Using Quantum ESPRESSO 7.5 with LDA, the density of states near the Fermi level, Fermi velocity and volume per atom were calculated for 16 crystals that contain niobium, and the table below presents them side by side.

```
crystal     structure  DOS within 0.2 eV of the Fermi level (states/eV per atom)  mean Fermi velocity (×10⁵ m/s)  volume per atom (Å³)
NbRu        CsCl type                                                      1.488                             3.5                 15.16
NbCoSb   half-Heusler                                                      1.487                             2.1                 16.75
Ta3Nb          P4/mmm                                                      1.368                             5.3                 17.18
TaNb             Cmmm                                                      1.353                             5.6                 17.16
Y2ScNb           Pmm2                                                      1.199                             2.4                 23.70
NbTeS             R3m                                                      1.058                             2.1                 21.46
NbIrRu2        P4/mmm                                                      0.891                             5.0                 14.13
TiNbC             R3m                                                      0.725                             3.4                 13.04
HfNbC             R3m                                                      0.640                             3.9                 14.51
NbAl2Ir        P4/mmm                                                      0.550                             4.9                 14.73
TiNbN2         P4/mmm                                                      0.451                             8.1                  9.76
NbW3           P4/mmm                                                      0.379                             8.1                 15.76
TiNbCN         P4/mmm                                                      0.367                             7.4                 10.04
NbB2           P6/mmm                                                      0.328                             8.5                  8.94
TaNbC            P3m1                                                      0.327                             3.4                 13.46
NbN          wurtzite                                                      0.295                             3.3                 12.65
```

Y2ScNb stands out with a volume per atom of 23.70 Å³, the largest in the table, while the volume per atom of NbB2, at 8.94 Å³, is the smallest. If we order the crystals by volume per atom, we see that those with a larger volume per atom mostly also have a higher density of states near the Fermi level, though not in every case. A counterexample is provided by NbTeS, whose volume per atom of 21.46 Å³ is larger than the 15.16 Å³ of NbRu, while its density of states near the Fermi level (1.058 states/eV per atom) is nevertheless lower than the 1.488 states/eV per atom of NbRu. If we separate out the 3 crystals that contain nitrogen, their mean volume per atom is 10.82 Å³, while the others average 15.84 Å³.